We begin with a table of 12 films with (001) faces that contain chlorine. It shows the minimum direct gap and electron affinity of each crystal, calculated in VASP with PBEsol.

```
crystal          crystal structure                     film  minimum direct gap (eV)  electron affinity (eV)
InAgCl2(001)                     –   9 Å, Ag at the surface                      2.0                    4.00
CsRbCl2(001)                     –  14 Å, Rb at the surface                      4.7                    1.41
Ba2ICl3(001)                     –    9 Å, I at the surface                      4.3                    2.20
NaCl(001)                        –  14 Å, Na at the surface                      5.0                    1.69
Ba2BrCl3(001)                    –   9 Å, Br at the surface                      5.1                    1.78
Hg2P3Cl(001)                  C2/c                   11.2 Å                      0.4                    4.81
GaCl2(001)                    Pnna                    4.7 Å                      4.0                    2.87
RbCl(001)                rock salt                   13.1 Å                      4.8                    1.25
Na3Li2Cl5(001)                   –  14 Å, Li at the surface                      5.0                    2.32
Na2AgCl3(001)                    –   8 Å, Na at the surface                      3.5                    2.70
Cs2NaAgCl4(001)                  –  11 Å, Na at the surface                      3.2                    2.18
BaCl2(001)                    Pnma                    9.4 Å                      5.3                    1.57
```

The table suggests an inverse connection between electron affinity and minimum direct gap. Crystals with a larger electron affinity usually show a smaller minimum direct gap. Not every crystal fits this picture. For Ba2BrCl3(001) the electron affinity is 1.78 eV, which is larger than the 1.41 eV of CsRbCl2(001), but for CsRbCl2(001) the minimum direct gap is 4.7 eV, and that of Ba2BrCl3(001), 5.1 eV, is larger.

Another exception is found when GaCl2(001) is compared with Cs2NaAgCl4(001). The electron affinity of GaCl2(001) is larger, at 2.87 eV compared with 2.18 eV for Cs2NaAgCl4(001), but its minimum direct gap of 4.0 eV is larger than the value of 3.2 eV for Cs2NaAgCl4(001). Of the crystals in the table, Hg2P3Cl(001) has the largest electron affinity, 4.81 eV, and RbCl(001) has the smallest, 1.25 eV.